Data for crystals that contain strontium: volume per atom and maximum atomic spin moment

The table below lists the volume per atom and maximum atomic spin moment of 8 crystals that contain strontium, as I calculated them with PBE in VASP 6.6.1.

| crystal | structure | volume per atom (Å³) | max. spin moment of an atom (μB) |
|---|---|---|---|
| Sr4Li2Mn3P6 | Cmcm | 21.21 | 3.9 |
| Sr2RuSnO6 | Fm-3m | 13.24 | 1.4 |
| SrCo6Si6 | Ibam | 13.00 | 0.0 |
| SrMn3Ni6P5 | P6_3/mmc | 13.13 | 0.0 |
| SrGaNi2Au | P4/nmm | 18.81 | 0.0 |
| Ba2SrCdFe2O6 | C2/m | 15.78 | 3.0 |
| SrMn5As3 | Cmcm | 16.08 | 2.3 |
| Sr2MnZnAs3 | C2/m | 24.68 | 3.7 |

The volume per atom tends to grow with the maximum atomic spin moment, with some exceptions. The tendency does not hold for Sr2RuSnO6 and SrGaNi2Au. The maximum atomic spin moment of Sr2RuSnO6 is larger (1.4 μB against 0.0 μB), but its volume per atom (13.24 Å³) is smaller than that of SrGaNi2Au (18.81 Å³).

These results say nothing about whether each crystal can be made. Some of the crystals have so far been described only on paper.